# Worked example with crystals that contain silicon: elastic constant C12, volume per atom and elastic constant C11

Here we look at 7 crystals that contain silicon. For each one, the table gives the elastic constant C12, volume per atom and elastic constant C11 as calculated with PET-OMAD-S using UPET 0.3.1.

| crystal | structure | C12 (GPa) | volume per atom (Å³) | C11 (GPa) |
|---|---|---|---|---|
| Re2Si | I4/mmm | 232 | 13.43 | 451.47 |
| Hf2SiC | R-3m | 88 | 15.26 | 267.71 |
| Si4Ge5Sn | R3m | 43 | 22.54 | 124.64 |
| LaAg3Si2 | P6/mmm | 80 | 18.95 | 116.59 |
| Si7Sn | P-43m | 60 | 21.56 | 118.48 |
| Si5GeSnC5 | R3 | 100 | 12.60 | 334.98 |
| SiGe7 | P-43m | 47 | 22.37 | 106.44 |

- Next, compare elastic constant C12 and volume per atom. In this table, a higher elastic constant C12 usually goes along with a smaller volume per atom.
- Not every pair follows it. Compare Re2Si and Si5GeSnC5: the elastic constant C12 of Re2Si is 232 GPa, that of Si5GeSnC5 is 100 GPa, but for the volume per atom we find 13.43 Å³ for Re2Si and 12.60 Å³ for Si5GeSnC5, so the volume per atom of Re2Si is larger.
- Looking down the column, Si4Ge5Sn has the largest volume per atom in the table (22.54 Å³), while Si5GeSnC5 has the smallest (12.60 Å³).